### Crystals of two elements: Drude plasma energy, product of resistivity and mean free path and density

For 7 crystals of two elements we calculated the Drude plasma energy, product of resistivity and mean free path and density with PBE in VASP 6.6.1, and the results are gathered in the table below.

```
crystal	Drude plasma energy (eV)	resistivity × mean free path (×10⁻¹⁶ Ω m²)	density (g/cm³)
W2Mo (P-3m1)	7.7	7.6	15.98
Co2Cu (CdI2 type)	6.3	7.7	8.92
CoPd (P3m1)	5.8	7.7	10.29
BaAl4 (I4/mmm)	3.8	25.4	3.43
NiCu (I4_1/amd)	3.7	12.6	8.94
RuO2 (rutile)	3.5	12.2	6.92
SrPd (Cmcm)	2.2	48.5	5.79
```

The product of resistivity and mean free path and the density broadly move in opposite directions here, with a larger product of resistivity and mean free path typically paired with a lower density. The tendency does not hold for NiCu and Co2Cu. Although the product of resistivity and mean free path of NiCu is larger (12.6 ×10⁻¹⁶ Ω m² against 7.7 ×10⁻¹⁶ Ω m²), its density is higher than that of Co2Cu (8.94 g/cm³ against 8.92 g/cm³).